### Crystals of space group Cmcm: formation energy, density and volume per atom

The table lists the formation energy, density and volume per atom of 16 crystals of space group Cmcm, calculated with r2SCAN in the unnamed code.

```
crystal,formation energy (eV/atom),density (g/cm³),volume per atom (Å³)
ThNaCuS3,-1.62,5.056,22.70
MnPbO2,-1.40,6.848,17.83
ZrTiSi,-0.70,5.195,17.81
Ti2Nb,0.09,5.941,17.58
Ta3Mo,-0.08,15.277,17.36
HfTi2AlN,-1.08,7.098,14.75
LiTaO3,-2.75,5.606,13.97
MgVO3,-2.81,2.953,13.86
Ti3Co2Si3,-0.75,5.348,13.42
ZrV2C,-0.39,6.639,12.83
NaMgPO3,-1.72,2.741,12.75
CaNiO2,-2.07,4.391,12.36
MgTi2O5,-3.28,3.659,11.35
Ti2AlO5,-3.25,3.905,10.78
NiMo3B3,-0.51,8.780,10.24
CoNi2B3,-0.26,7.412,7.79
```

Across the table, the density spans from 2.741 g/cm³ for NaMgPO3 up to 15.277 g/cm³ for Ta3Mo. The formation energy mostly increases with the density, so a higher density usually means a higher formation energy. The tendency does not hold for NiMo3B3 and Ti2Nb. Although NiMo3B3 has a higher density, 8.780 g/cm³ compared with 5.941 g/cm³, its formation energy of -0.51 eV/atom is lower than the 0.09 eV/atom of Ti2Nb. The comparison of MnPbO2 with ZrTiSi also departs from the tendency. The density is 6.848 g/cm³ for MnPbO2 and 5.195 g/cm³ for ZrTiSi, so it is higher for MnPbO2. The formation energy of MnPbO2, -1.40 eV/atom, is nonetheless lower than the -0.70 eV/atom obtained for ZrTiSi. For the 3 crystals that contain magnesium, the mean density is 3.118 g/cm³. The remaining crystals average 6.730 g/cm³.